## Calculated volumes per atom of crystals that contain magnesium

For 16 crystals that contain magnesium, we calculated the volumes per atom with MACE-MPA-0, using MACE. The results are collected in the table below. The mean atomic mass is given for reference and follows from the formula, not from the calculations.

```
crystal,structure,volume per atom (Å³),mean atomic mass (u)
Mg4Zn3O7,C2/m,9.88,28.95
Mg5CdO6,Cmmm,10.48,27.49
Mg3CdO4,R-3m,10.61,31.17
Mg3CdO4,Pm-3m,10.95,31.17
MgMoH2O5,P-1,12.60,22.47
MgCd2Co3O6,P3m1,13.67,43.49
MgBi2O6,P-42_1m,13.82,59.81
Mg3Ru2,P4_132,16.88,55.01
Mg5In,R32,22.94,39.39
MgAgAsS3,Cc,23.05,50.55
MgGeSe3,R-3,23.31,66.77
MgSn3S4,R-3m,23.40,63.58
MgCu2SiSe4,P-3m1,23.82,61.92
CaMg4Hf,P-6m2,24.87,52.63
CaMg4Sc,F-43m,25.96,30.38
MgPbSeS,P3m1,31.53,85.63
```

A higher mean atomic mass is mostly accompanied by a larger volume per atom in this set, though not in every case. An example that departs from the trend is MgBi2O6. Its mean atomic mass of 59.81 u lies above the 30.38 u of CaMg4Sc, yet its volume per atom is smaller: 13.82 Å³ against 25.96 Å³. Taking only the 7 crystals that contain oxygen, the mean volume per atom comes to 11.72 Å³. Over all other entries it is 23.97 Å³.